### Data brief: mean nearest-neighbour distance, formation energy and band gap of crystals of space group P-4m2

Below are mean nearest-neighbour distance, formation energy and band gap of 11 crystals of space group P-4m2. None of the values is measured. They were computed in VASP with AM05. Unlike the other columns, the mean atomic mass is taken from the formula.

```
crystal     mean nearest-neighbour distance (Å)  formation energy (eV/atom)  band gap (eV)  mean atomic mass (u)
Ga3BP2N2                                 1.9865                       -0.30          0.263                    39
CaHfNi2C2                                2.0008                       -0.28          0.000                    60
HfMoC2                                   2.0428                        0.10          0.000                    75
GaBP2                                    2.1031                       -0.20          0.253                    36
Ge3C                                     2.1710                        0.55          0.000                    57
Ga3CuP2S2                                2.3147                       -0.47          0.759                    50
Ga3CuP2Se2                               2.3659                       -0.43          0.491                    62
Ga2AsP                                   2.3910                       -0.36          1.089                    61
Ga3CuP2Te2                               2.4384                       -0.29          0.319                    74
Ge3Sn                                    2.5390                        0.04          0.000                    84
Nb5VSn2                                  2.6726                       -0.19          0.000                    94
```

The mean nearest-neighbour distance and the mean atomic mass tend to rise together. Crystals with a larger mean nearest-neighbour distance mostly have a higher mean atomic mass. Not every pair fits. For Ga3CuP2S2, the mean nearest-neighbour distance is 2.3147 Å, larger than the 2.0428 Å of HfMoC2. Its mean atomic mass of 50 u is lower than the 75 u of HfMoC2.

Not all of these crystals are known to be makeable. The calculations do not settle this. Some exist only on paper.